## Table of Debye temperature, mean nearest-neighbour distance, elastic constant C11 and elastic constant C12 for crystals of space group Pm-3n

SevenNet 0.13.0 was used to calculate Debye temperature, mean nearest-neighbour distance, elastic constant C11 and elastic constant C12 at the SevenNet-l3i5 level for 6 crystals of space group Pm-3n, and the table reports the values obtained.

| crystal | elastic Debye temperature (K) | mean nearest-neighbour distance (Å) | C11 (GPa) | C12 (GPa) |
|---|---|---|---|---|
| Mo3Si | 399.1 | 2.53 | 385 | 205.33 |
| Ta3Si | 332.9 | 2.63 | 376 | 122.00 |
| Fe3Si | 454.9 | 2.31 | 363 | 91.53 |
| Nb3Si | 432.4 | 2.64 | 331 | 119.73 |
| Mn3Ga | 432.7 | 2.34 | 325 | 168.34 |
| V3Si | 433.9 | 2.42 | 249 | 143.17 |

In general, where the Debye temperature is higher, the mean nearest-neighbour distance is smaller. The tendency does not hold for Nb3Si compared with Mo3Si. Although the Debye temperature of Nb3Si is higher (432.4 K against 399.1 K), its mean nearest-neighbour distance, 2.64 Å, is larger than the 2.53 Å of Mo3Si. Series with one element varied down a group: V3Si 2.42 Å, Nb3Si 2.64 Å, Ta3Si 2.63 Å. The mean nearest-neighbour distance is not monotonic in this series.